# Computed longitudinal speed of sound and lattice parameter a for a set of crystals with the zinc-blende structure

The table contains 6 crystals with the zinc-blende structure. For each crystal it shows the longitudinal speed of sound and lattice parameter a, calculated with rev-vdW-DF2 in CP2K 2026.2.

```
crystal  longitudinal speed of sound (km/s)   a (Å)
BAs                                   7.601  4.8100
AlAs                                  5.802  5.7280
InN                                   5.339  5.0590
GaAs                                  4.683  5.7541
ZnSe                                  4.278  5.7314
InAs                                  3.897  6.1894
```

BAs has the highest longitudinal speed of sound, 7.601 km/s. InAs has the lowest, 3.897 km/s. The longitudinal speed of sound and the lattice parameter a tend to move in opposite directions: a higher longitudinal speed of sound usually goes with a smaller lattice parameter a. AlAs and InN do not follow this tendency. AlAs has the higher longitudinal speed of sound (5.802 km/s against 5.339 km/s), but its lattice parameter a is larger (5.7280 Å against 5.0590 Å). Consider the series BAs 7.601 km/s, AlAs 5.802 km/s, GaAs 4.683 km/s, InAs 3.897 km/s. One element is replaced by the next one down the same group, and each time the longitudinal speed of sound decreases.